For 11 crystals with the rock-salt structure, we calculated density of states at the Fermi level and density of states near the Fermi level with PBE as implemented in FLEUR, and the results are collected below. The geometries come from an earlier relaxation with PBEsol.

| crystal | DOS at the Fermi level (states/eV per atom) | DOS within 0.2 eV of the Fermi level (states/eV per atom) |
|---|---|---|
| ScP | 0.123 | 0.128 |
| ScAs | 0.130 | 0.135 |
| SiC | 0.150 | 0.139 |
| ScSb | 0.172 | 0.180 |
| ScBi | 0.187 | 0.195 |
| TaC | 0.321 | 0.314 |
| ZrN | 0.337 | 0.328 |
| LuSe | 0.477 | 0.458 |
| CoSi | 0.662 | 0.713 |
| MnTe | 0.754 | 0.736 |
| MoN | 0.845 | 0.818 |

Every crystal holds the same place whether we rank by density of states at the Fermi level or by density of states near the Fermi level. The highest density of states near the Fermi level in the table belongs to MoN (0.818 states/eV per atom), the lowest to ScP (0.128 states/eV per atom). A mean density of states near the Fermi level of 0.160 states/eV per atom holds for the 4 crystals that contain scandium, while the rest average 0.501 states/eV per atom.